We calculated the band gap and formation energy for 12 crystals of space group P3 with PBEsol in GPAW. The results are given in the table. We obtained the mean atomic mass from the formula of each crystal, not from the calculations.

| crystal | mean atomic mass (u) | band gap (eV) | formation energy (eV/atom) |
|---|---|---|---|
| Na2PF | 24.0 | 0.00 | -1.199 |
| ZrHf2W3N6 | 90.3 | 0.00 | -1.053 |
| Hf4Ta5MoSi6 | 117.7 | 0.00 | -0.639 |
| Na2PO8F | 18.7 | 0.00 | -0.713 |
| Ge3C2S2 | 43.7 | 0.00 | 0.461 |
| Na6S5O | 26.2 | 0.91 | -0.894 |
| GeSn3O8 | 46.4 | 2.19 | -1.377 |
| SiSn3O8 | 42.7 | 2.35 | -1.665 |
| TiSi3O8 | 21.7 | 4.34 | -2.809 |
| ZrSiGe2O8 | 32.7 | 4.35 | -2.256 |
| Hf3GeO8 | 61.3 | 4.65 | -2.764 |
| ZrSi3O8 | 25.3 | 5.18 | -2.860 |

At one end of the range stood Ge3C2S2, with a formation energy of 0.461 eV/atom, the highest formation energy in the table. At the other end stood ZrSi3O8, with -2.860 eV/atom. When the crystals were compared by band gap and by formation energy, a larger band gap was mostly matched by a lower formation energy. This did not hold for Na6S5O and Na2PF. Although the band gap was larger for Na6S5O (0.91 eV) than for Na2PF (0.00 eV), the formation energy of Na6S5O (-0.894 eV/atom) was higher than that of Na2PF (-1.199 eV/atom).